**Calculated density of states near the Fermi level and maximum shift of a host atom for point defects in crystals that contain tellurium**

This memo covers 18 point defects in crystals that contain tellurium. For each, density of states near the Fermi level and maximum shift of a host atom were calculated with rVV10, using the unnamed code.

```
crystal,crystal structure,defect,DOS within 0.4 eV of the Fermi level (states/eV per atom),max. shift of a host atom (Å)
GaGe3BiTe6,Cm,"Te vacancy (site 5 of 6), cell of 32 atoms",0.4,0.429
Hf2Te3S,C2/m,"Hf-on-Te antisite (site 2 of 3), cell of 36 atoms",0.4,0.380
Zr3TiTe7Se,P3m1,"Se-on-Te antisite (site 7 of 7), cell of 36 atoms",0.5,0.127
ReMo3Te8,Pmm2,"Te vacancy (site 4 of 4), cell of 23 atoms",0.4,0.134
NbMoTe4,P-6m2,"Nb vacancy, cell of 23 atoms",0.4,0.100
ZrTe2,CdI2 type,"Te interstitial, cell of 28 atoms",0.5,0.393
MoTe2,P2_1/m,"C interstitial, cell of 25 atoms",0.4,0.190
Sn2TeSeS2,P1,"Te vacancy (site 1 of 2), cell of 23 atoms",0.3,0.484
WMoTe4,Pm,"W vacancy (site 1 of 2), cell of 23 atoms",0.5,0.770
GaGe2SbTe5,P3m1,"Sb-on-Te antisite (next to 3 Ga), cell of 36 atoms",0.3,0.396
CuTe,Pmmn,"Te vacancy, cell of 31 atoms",0.5,0.680
VSnTe4,P2/m,"V vacancy, cell of 23 atoms",0.7,0.630
Pt5Te2Se8,P3m1,"Pt vacancy (site 1 of 5), cell of 44 atoms",0.4,0.140
Sc2GeTe2Se2,R3m,"Se-on-Ge antisite, cell of 28 atoms",0.3,0.272
Sn3Te4,R-3m,"Te-on-Sn antisite (site 2 of 2), cell of 28 atoms",0.5,0.070
GaAuSb2Te5,P3m1,"Au vacancy, cell of 35 atoms",0.5,0.196
FeTe,P4/nmm,"Fe interstitial, cell of 33 atoms",0.8,0.147
W2Mo2Te7Se,Pm,"W vacancy (next to 2 Se, 4 Te and 2 W), cell of 23 atoms",0.5,0.618
```

The W vacancy in WMoTe4 has the largest maximum shift of a host atom in the table, at 0.770 Å. The Te-on-Sn antisite in Sn3Te4 has the smallest, at 0.070 Å. The density of states near the Fermi level does not follow the maximum shift of a host atom in any clear way in this set.